The following table summarizes the elastic constant C12, heat capacity at 300 K and Debye temperature of 19 crystals that contain gallium, as calculated with UPET at the PET-OMAD-S level.

| crystal | structure | C12 (GPa) | isobaric heat capacity at 300 K (J/(K·mol of atoms)) | elastic Debye temperature (K) |
|---|---|---|---|---|
| Li3Ga2 | R-3m | 17.97 | 22.88 | 389 |
| LiGaTe2 | I-42d | 19.08 | 23.60 | 169 |
| Ga2HgSe4 | I-4 | 22.80 | 23.93 | 200 |
| GaIn3P4 | P-4m2 | 32.07 | 22.56 | 308 |
| Ga2SbAs | P3m1 | 34.30 | 23.78 | 262 |
| SrGaSiH | P3m1 | 35.83 | 19.33 | 376 |
| Ga4SbAs3 | P-43m | 43.91 | 23.57 | 295 |
| GaCuTe2 | I-42d | 44.41 | 24.16 | 215 |
| GaIn2P3 | P3m1 | 45.01 | 22.49 | 313 |
| ScGa3 | Cu3Au type | 49.61 | 24.57 | 322 |
| GaAl3N4 | P-4m2 | 55.68 | 16.09 | 789 |
| GaBP2 | R3m | 60.55 | 19.36 | 548 |
| Ga2Au | antifluorite | 80.07 | 24.80 | 138 |
| ScGaCu2 | Heusler | 97.06 | 24.50 | 309 |
| GaMo3 | Pm-3n | 124.23 | 23.33 | 471 |
| GaPt | P2_13 | 144.21 | 24.72 | 260 |
| TiGaNi2 | Heusler | 156.92 | 24.13 | 366 |
| Ga2O3 | R-3c | 165.56 | 19.07 | 593 |
| GaIr | CsCl type | 184.83 | 24.35 | 299 |

A higher heat capacity at 300 K is generally accompanied by a lower Debye temperature, although the trend is not strict. A deviation is observed for ScGa3 compared with LiGaTe2. Its heat capacity at 300 K is higher (24.57 J/(K·mol of atoms) against 23.60 J/(K·mol of atoms)), but its Debye temperature (322 K) is higher than that of LiGaTe2 (169 K).

The trend is not followed by ScGaCu2 and Ga2HgSe4 either. With 24.50 J/(K·mol of atoms), ScGaCu2 has the higher heat capacity at 300 K of the two (compared with 23.93 J/(K·mol of atoms) for Ga2HgSe4), but its Debye temperature of 309 K is higher than that of Ga2HgSe4, 200 K. Although LiGaTe2 and GaMo3 have nearly equal values of the heat capacity at 300 K, 23.60 J/(K·mol of atoms) and 23.33 J/(K·mol of atoms), the Debye temperature is 169 K for LiGaTe2 and 471 K for GaMo3. Among the crystals considered, Ga2Au has the highest heat capacity at 300 K, at 24.80 J/(K·mol of atoms), while the lowest heat capacity at 300 K, 16.09 J/(K·mol of atoms), is obtained for GaAl3N4.